The table lists 13 crystals of four elements with their formation energy and effective electron mass, calculated with HSE06 in VASP 6.6.1.

<table>
<tr><th>crystal</th><th>formation energy (eV/atom)</th><th>electron mass (mₑ)</th></tr>
<tr><td>MgSiSbAs (I2_12_12_1)</td><td>-0.23</td><td>0.187</td></tr>
<tr><td>CdPb2SeS2 (P-3m1)</td><td>-0.56</td><td>0.257</td></tr>
<tr><td>BeCdGe2As4 (I-4)</td><td>-0.17</td><td>0.211</td></tr>
<tr><td>Ca6SiGeO2 (Fm-3m)</td><td>-1.56</td><td>0.085</td></tr>
<tr><td>Cu2HgSiS4 (I-42m)</td><td>-0.51</td><td>0.215</td></tr>
<tr><td>BeAg2SnS4 (I-4)</td><td>-0.53</td><td>0.226</td></tr>
<tr><td>ZnBeTeSe (I-4m2)</td><td>-0.66</td><td>0.202</td></tr>
<tr><td>InHgPSe (R3m)</td><td>-0.33</td><td>0.050</td></tr>
<tr><td>In2Ag2TeSe3 (C2)</td><td>-0.52</td><td>0.093</td></tr>
<tr><td>CuAg3Sb4S8 (Pm)</td><td>-0.24</td><td>0.382</td></tr>
<tr><td>LiTa2AgO6 (R3)</td><td>-2.45</td><td>0.907</td></tr>
<tr><td>Li2Ga2TeS3 (C2)</td><td>-1.02</td><td>0.338</td></tr>
<tr><td>CdAg2SiTe4 (I-42m)</td><td>-0.28</td><td>0.110</td></tr>
</table>

Knowing the formation energy of a crystal in this table says little about its effective electron mass.